This table gives calculated values of volume per atom and maximum zone-centre phonon frequency without LO shift for 6 crystals that contain indium. The calculations were done with SCAN in VASP. The mean atomic mass in the table is not a result of the calculations. It follows directly from the chemical formula.

| crystal | volume per atom (Å³) | mean atomic mass (u) | max. phonon at Γ, no LO shift (cm⁻¹) |
|---|---|---|---|
| InBN2 (P-4m2) | 10.0 | 38 | 893 |
| InAlN2 (P4/mmm) | 10.7 | 42 | 679 |
| InBPN (P3m1) | 13.8 | 43 | 911 |
| InS (rock salt) | 22.2 | 73 | 96 |
| Al2InAsP2 (I-4m2) | 22.8 | 51 | 432 |
| AlInBi2 (P-4m2) | 35.0 | 140 | 284 |

The volume per atom and the mean atomic mass tend to rise together in this table, although not without exception. Compare Al2InAsP2 with InS. Although Al2InAsP2 has the larger volume per atom of the two (22.8 Å³ and 22.2 Å³), its mean atomic mass of 51 u is lower than the 73 u of InS.